This table lists the linear thermal expansion coefficient at 300 K, maximum zone-centre phonon frequency without LO shift, Grüneisen parameter and transverse speed of sound of 8 crystals of three elements. All values were calculated with PET-OMAD-S in UPET.

| crystal | structure | linear thermal expansion at 300 K (×10⁻⁶/K) | max. phonon at Γ, no LO shift (cm⁻¹) | Grüneisen parameter at 300 K | transverse speed of sound (km/s) |
|---|---|---|---|---|---|
| YSc2N3 | P-3m1 | 8.8 | 632.9 | 1.860 | 5.395 |
| LiCu2Si | Heusler | 19.8 | 440.0 | 2.036 | 2.915 |
| BiVO4 | I4_1/a | 11.8 | 795.7 | 1.793 | 2.598 |
| Ga3InAs4 | P-4m2 | 5.9 | 256.4 | 0.654 | 2.430 |
| Ga2BSb3 | P3m1 | 6.2 | 540.2 | 0.729 | 2.329 |
| Ba2RuH6 | Fm-3m | 16.8 | 1722.4 | 1.361 | 1.991 |
| Cd3TeSe2 | P-3m1 | 21.8 | 149.6 | 2.370 | 1.840 |
| SrWS4 | I4_1/a | 15.6 | 471.8 | 1.154 | 1.719 |

The maximum zone-centre phonon frequency without LO shift and the transverse speed of sound do not follow each other in any clear way in this set. The maximum zone-centre phonon frequency without LO shift spans a range from 149.6 cm⁻¹ for Cd3TeSe2 to 1722.4 cm⁻¹ for Ba2RuH6.